### Crystals of four elements: formation energy, volume per atom and density

The formation energy, volume per atom and density given here for 10 crystals of four elements are computed values. They come from PET-MAD-S 1.6 calculations carried out with UPET. The mean atomic mass is given for reference. It is obtained from the formula, not from the calculations.

```
crystal      structure  formation energy (eV/atom)  mean atomic mass (u)  volume per atom (Å³)  density (g/cm³)
LiAgB2H8          P3m1                       −0.06                 12.04                  10.0            2.006
AlB3P2N2            Cm                       −0.50                 18.67                  10.1            3.072
Al6GaAs6N           Cm                       −0.59                 49.65                  20.6            4.002
Cs2CuAsBr6      P4/mmm                       −1.21                 88.37                  30.9            4.743
ScCu2N2Cl        P-6m2                       −0.44                 39.25                  12.8            5.105
AlGa3In2As6         Cm                       −0.42                 76.28                  24.7            5.133
NaLaCd4P4         P2/m                       −0.64                 73.54                  23.1            5.297
CdSn2Pb3S6          Pm                       −0.60                 96.98                  25.2            6.400
Sn3Pb4Se2S5        R3m                       −0.58                107.37                  26.7            6.682
Ta4GaTe4Se4      F-43m                       −0.70                124.60                  25.6            8.091
```

There is an inverse tendency between formation energy and volume per atom. Crystals with a higher formation energy mostly show a smaller volume per atom. Sn3Pb4Se2S5 and NaLaCd4P4 run against this trend. Sn3Pb4Se2S5 has the higher formation energy (−0.58 eV/atom against −0.64 eV/atom). Yet its volume per atom is larger, at 26.7 Å³ against 23.1 Å³. AlGa3In2As6 and AlB3P2N2 likewise depart from the tendency. Of the two, AlGa3In2As6 has the higher formation energy (−0.42 eV/atom against −0.50 eV/atom). Its volume per atom (24.7 Å³) is still larger than that of AlB3P2N2 (10.1 Å³). Of all crystals listed, LiAgB2H8 has the highest formation energy (−0.06 eV/atom). Cs2CuAsBr6 has the lowest formation energy (−1.21 eV/atom).